Let's start with the table. It has 13 crystals of space group Pmm2, and the density and bulk modulus for each come from calculations with PET-OMat-S in UPET.

```
crystal      density (g/cm³)  bulk modulus (GPa)
Al6AsP5                 2.55               79.90
Mg2Hg2Te3S              5.49               36.30
Zr2HfNbO8               7.11              166.93
TaNbAsP                 9.34              180.97
Ni6MoSn                 9.53              193.20
Cu2AgSn                 9.03               90.22
Ni3Cu3Sn2               9.24              136.91
TiTaSi2                 7.67              123.32
MnNi4PdPt2             12.59              168.73
ZrVN2                   6.74              260.92
In3SbP2                 4.94               48.12
Al2GaInAsP3             3.70               70.57
ZnSnSbP                 5.03               48.64
```

The bulk modulus spans from 36.30 GPa for Mg2Hg2Te3S up to 260.92 GPa for ZrVN2. If you sort by bulk modulus, you'll see that the density mostly goes up along with it, so a higher bulk modulus tends to come with a higher density. Against the trend, Al6AsP5 has a higher bulk modulus than Mg2Hg2Te3S, 79.90 GPa against 36.30 GPa, and a density that is lower, 2.55 g/cm³ against 5.49 g/cm³.